Here we collect the electronic permittivity and volume per atom of 12 crystals that contain sulfur. The values come from calculations with PBE, run in the unnamed plane-wave code.

```
crystal             electronic relative permittivity  volume per atom (Å³)
NaLi2Bi3S6 (C2/m)                                9.1                22.721
Zn2SeS (R3m)                                     6.6                21.822
ZnBe3TeSe2S (Cm)                                 6.5                19.354
Zn3CdSeS3 (Cm)                                   6.3                22.409
ZrP2S6 (P4_2/m)                                  6.1                25.286
Na3SbSe2S2 (Fmm2)                                5.2                25.870
KLiAu2S2 (Amm2)                                  4.9                26.591
K2NaLiAu4S4 (Imm2)                               4.7                27.471
Na3PSe2S2 (Fmm2)                                 4.6                23.748
MgS (P6_3mc)                                     4.0                23.117
Li4SO (P4/mmm)                                   3.6                11.750
KNaH2S2 (Pm)                                     3.0                21.726
```

We find no clear link between the electronic permittivity and the volume per atom here.